**Computed mean nearest-neighbour distance, formation energy and density for a set of crystals that contain aluminium**

Listed below are 18 crystals that contain aluminium together with their mean nearest-neighbour distance, formation energy and density, as calculated with r2SCAN+SOC in the unnamed code. Unlike the other columns, the mean atomic mass is not calculated but read off from the formula.

| crystal | structure | mean nearest-neighbour distance (Å) | formation energy (eV/atom) | density (g/cm³) | mean atomic mass (u) |
|---|---|---|---|---|---|
| Al3Ga5N8 | P3m1 | 1.914 | −1.014 | 5.10 | 33.85 |
| ZnAlSeN | R3m | 2.087 | −0.714 | 4.94 | 46.34 |
| Hf3Al3C5 | P6_3/mmc | 2.125 | −0.764 | 8.61 | 61.50 |
| Zr3Al3C5 | P6_3/mmc | 2.144 | −0.746 | 5.13 | 37.70 |
| Ti3Al2RuN2 | P3m1 | 2.242 | −0.924 | 5.18 | 40.83 |
| AlGaW2S8 | Cm | 2.321 | −0.687 | 5.21 | 60.07 |
| AlGa3As3P | Pmm2 | 2.425 | −0.517 | 4.61 | 61.49 |
| AlCu5Au2 | I4/mmm | 2.550 | −0.115 | 11.54 | 92.33 |
| AlCd2Cu5 | I4/mmm | 2.558 | −0.054 | 8.52 | 71.19 |
| Al5Ru | Pmmm | 2.610 | −0.270 | 4.39 | 39.33 |
| TiAl2Ru | F-43m | 2.649 | −0.636 | 5.89 | 50.73 |
| Ti2AlPt | P3m1 | 2.698 | −0.463 | 8.24 | 79.45 |
| NbAl2Ru | I-4m2 | 2.764 | −0.413 | 6.80 | 61.98 |
| Al7Pt | Fm-3m | 2.786 | −0.253 | 5.21 | 47.99 |
| Al5Ag | P4/mmm | 2.821 | 0.003 | 4.16 | 40.46 |
| TiNbAl2 | P4/mmm | 2.823 | −0.409 | 4.94 | 48.68 |
| NbAl | P4/mmm | 2.828 | −0.346 | 5.95 | 59.94 |
| AlIn3Se4 | Pm-3m | 2.891 | −0.472 | 5.91 | 85.92 |

The mean nearest-neighbour distance and the formation energy broadly go together: where the mean nearest-neighbour distance is larger, the formation energy is usually higher as well. A counterexample is provided by AlIn3Se4 and AlCd2Cu5. With a mean nearest-neighbour distance of 2.891 Å, AlIn3Se4 lies above AlCd2Cu5 at 2.558 Å, but its formation energy, at −0.472 eV/atom, is lower than the −0.054 eV/atom found for AlCd2Cu5.